## Films with (10-10) faces: ionisation energy, electron affinity and band gap

For 11 films with (10-10) faces we tabulate the ionisation energy, electron affinity and band gap. These are computed results, obtained with HSE06 using VASP. The crystal structures had been relaxed beforehand with a different method, PBEsol.

```
crystal	crystal structure	film	ionisation energy (eV)	electron affinity (eV)	band gap (eV)
ZnHgSe2(10-10)	P6_3mc	7.2 Å	5.8	4.30	1.521
Sn2PbSe2S(10-10)	P-3m1	7.3 Å	5.2	4.27	0.923
BP(10-10)	wurtzite	5.5 Å	5.9	4.24	1.704
Cd4TeSe3(10-10)	–	15 Å, Te at the surface	5.6	4.11	1.449
AlAs(10-10)	–	14 Å, As at the surface	5.8	3.65	2.147
Al2S3(10-10)	R-3c	5.2 Å	7.4	3.40	3.969
Li3P(10-10)	P6_3/mmc	10.9 Å	4.1	3.23	0.873
SiGe3(10-10)	P6_3mc	6.9 Å, H-capped	5.0	3.20	1.801
ScAlN2(10-10)	R-3m	4.4 Å	3.9	2.86	1.091
SnC(10-10)	wurtzite	15.4 Å, H-capped	4.9	2.46	2.463
Na3Bi(10-10)	P6_3/mmc	4.7 Å	3.0	2.41	0.600
```

The electron affinity ranges from 2.41 eV for Na3Bi(10-10) up to 4.30 eV for ZnHgSe2(10-10). The ionisation energy and the electron affinity tend to rise together: a higher ionisation energy mostly goes with a larger electron affinity.

The trend does not hold for Al2S3(10-10) and Sn2PbSe2S(10-10). Although the ionisation energy of Al2S3(10-10) is higher (7.4 eV against 5.2 eV), its electron affinity of 3.40 eV is smaller than the 4.27 eV of Sn2PbSe2S(10-10). If we separate out the 3 crystals that contain selenium, their mean electron affinity comes to 4.23 eV, compared with 3.18 eV for the rest.